### Bulk modulus and elastic constant C44 of crystals of space group R3m

The table holds 16 crystals of space group R3m. It lists their bulk modulus and elastic constant C44. VASP was used to compute these with PBEsol. Whether each of these crystals can be made remains open. Such calculations do not answer it. Some exist only on paper.

```
crystal      bulk modulus (GPa)  C44 (GPa)
GeSe                       49.5       42.5
MgZn3Se2S2                 65.8       20.5
Cd4HgS5                    61.4       14.7
Y2ScAlN4                  191.9      122.4
Ga2In3As2P3                66.3       30.2
TlCdSbS                    43.8       13.0
AlB4As4N                  144.5       93.7
Ga4SbAs2P                  65.9       34.8
Ga4In3P7                   74.6       36.7
ZrNbC                     171.1       19.0
Cd2SeS                     56.7       13.9
Cd3HgTe3S                  43.9       12.6
GaIn4As4P                  59.5       25.5
Zn2AsI                     30.4        4.8
GePbSeS                    50.5       19.8
B2CS                      149.1      157.6
```

The bulk modulus ranges from 30.4 GPa to 191.9 GPa. The low end is Zn2AsI. The high end is Y2ScAlN4. Crystals with a higher bulk modulus mostly have a higher elastic constant C44 as well. This is a tendency, not a strict rule. Compare ZrNbC with GeSe. The bulk modulus is higher for ZrNbC, at 171.1 GPa against 49.5 GPa. The elastic constant C44 of ZrNbC, 19.0 GPa, is nevertheless lower than that of GeSe, 42.5 GPa.